**Crystals of space group I4/mmm that contain aluminium: maximum zone-centre phonon frequency without LO shift and elastic constant C44**

Here you will find 12 crystals of space group I4/mmm that contain aluminium with their maximum zone-centre phonon frequency without LO shift and elastic constant C44, each value calculated using PBEsol as implemented in the unnamed code.

\begin{tabular}{lrr}
\hline
crystal & max. phonon at Γ, no LO shift (cm⁻¹) & C44 (GPa) \\
\hline
Sc2Al2As3N & 738.07 & 45 \\
ThAl8Ni4 & 381.45 & 75 \\
NbAl5Ni2 & 372.53 & 108 \\
AlCu5Au2 & 297.23 & 91 \\
NbAl3 & 359.57 & 110 \\
Ti2AlCu & 374.81 & 111 \\
Al3InN4 & 712.37 & 221 \\
TiTaAl2 & 320.98 & 127 \\
TaAl2Ru & 336.57 & 80 \\
Sr2AlO4 & 646.26 & 55 \\
AlAu2 & 198.45 & 49 \\
ThAl8Fe4 & 364.97 & 77 \\
\hline
\end{tabular}

Within this table, the maximum zone-centre phonon frequency without LO shift and the elastic constant C44 look unrelated. The highest elastic constant C44 in the table belongs to Al3InN4, at 221 GPa. At the other end, Sc2Al2As3N has the lowest elastic constant C44, at 45 GPa.